# Computed effective electron mass and band gap for crystals that contain oxygen

The effective electron mass and band gap reported here for 8 crystals that contain oxygen are calculated values. I obtained them with PBEsol, as implemented in FLEUR, and list them in the table. Before these calculations, I had relaxed all structures with PBE. I obtained the mean atomic mass from the chemical formula alone, not from the calculations.

| crystal | electron mass (mₑ) | mean atomic mass (u) | band gap (eV) |
|---|---|---|---|
| MgZnIn4O8 (F-43m) | 0.194 | 48.4 | 1.4 |
| NaInO2 (R-3m) | 0.261 | 42.5 | 1.8 |
| MgHfO3 (I4/mcm) | 0.314 | 50.2 | 2.0 |
| HfGeO4 (Cmmm) | 0.318 | 52.5 | 1.4 |
| MgSiO3 (R3c) | 0.420 | 20.1 | 5.0 |
| SrHfO3 (Imma) | 0.582 | 62.8 | 3.9 |
| Sr2ZrHfO6 (I4/m) | 0.657 | 54.1 | 3.8 |
| Sc2O3 (P-3m1) | 0.924 | 27.6 | 3.4 |

On the whole, the effective electron mass rises with the band gap: where the band gap is larger, the effective electron mass is mostly larger too. The trend breaks down for MgSiO3 relative to Sc2O3. Its band gap is larger, at 5.0 eV against 3.4 eV, but its effective electron mass is smaller, at 0.420 mₑ against 0.924 mₑ.